Results for crystals of space group R3: calculated density, lattice parameter c, maximum atomic spin moment and band gap

For each of 11 crystals of space group R3, the density, lattice parameter c, maximum atomic spin moment and band gap given in the table were obtained from rev-vdW-DF2 calculations carried out with VASP 6.6.1.

```
crystal     density (g/cm³)  c (Å)  max. spin moment of an atom (μB)  band gap (eV)
FeRuCl6               3.533  16.76                               3.6           0.00
ZrPtMoSe6             6.964  18.22                               1.4           0.00
Mo2GeSnTe6            6.580  19.23                               1.9           0.00
MnFeBr6               4.646  17.97                               3.6           0.00
TiMnI6                5.159  19.67                               4.2           0.26
Ni2P2Se3S3            4.362  18.96                               1.0           0.31
ScFeCl6               2.724  17.33                               3.8           0.58
MnGeCl6               2.999  17.19                               4.4           0.75
Mn2P2Se3S3            3.925  19.40                               4.1           0.79
NiSnBr6               4.823  18.47                               1.3           0.99
Cr2Br3Cl3             3.875  17.66                               2.9           1.42
```

On the whole, a larger lattice parameter c is accompanied by a higher density. An exception is Mn2P2Se3S3. Its lattice parameter c (19.40 Å) is larger than that of ZrPtMoSe6 (18.22 Å), yet its density, 3.925 g/cm³, is lower than the 6.964 g/cm³ of ZrPtMoSe6.

A further exception concerns ScFeCl6 and FeRuCl6: ScFeCl6 has the larger lattice parameter c (17.33 Å against 16.76 Å), yet its density is lower than that of FeRuCl6 (2.724 g/cm³ against 3.533 g/cm³). The mean density is 3.283 g/cm³ for the 4 entries that contain chlorine and 5.208 g/cm³ for all other entries.